We look at 17 crystals of space group Amm2 in this table. The density, volume per atom and formation energy were calculated with rev-vdW-DF2, using Quantum ESPRESSO 7.5. The mean atomic mass is not a calculated result. It follows from the formula.

```
crystal     density (g/cm³)  mean atomic mass (u)  volume per atom (Å³)  formation energy (eV/atom)
Al2PN                 2.690                  24.7                 15.27                      -0.523
AlBAsN                3.189                  31.7                 16.50                      -0.545
GaBN2                 3.985                  27.1                 11.31                      -0.613
SnPbSbF               7.279                 116.7                 26.62                      -0.638
ScNbF8                3.969                  29.0                 12.13                      -3.444
GaB2N3                3.570                  22.2                 10.34                      -0.887
Ga2PN                 4.532                  46.1                 16.89                       0.045
B2PN                  2.251                  16.7                 12.29                      -0.285
ScB7N8                2.517                  14.5                  9.59                      -1.022
Pb8Se7S               8.018                 140.2                 29.02                      -0.580
InAgBrCl              4.995                  84.5                 28.10                      -0.674
GePbH8                4.583                  28.8                 10.43                       0.235
B7SbN8                3.155                  19.3                 10.18                      -0.678
HgAsI2N               5.566                 108.7                 32.42                       0.207
Ti4Te3SeC2            5.153                  67.7                 21.82                      -0.544
Pb2SeS                8.016                 131.4                 27.21                      -0.574
AlB5P6                2.152                  22.2                 17.16                       0.108
```

In most cases a higher mean atomic mass goes with a larger volume per atom. Take ScNbF8 and AlB5P6. The mean atomic mass of ScNbF8 is higher, 29.0 u against 22.2 u. But its volume per atom is smaller, 12.13 Å³ against 17.16 Å³.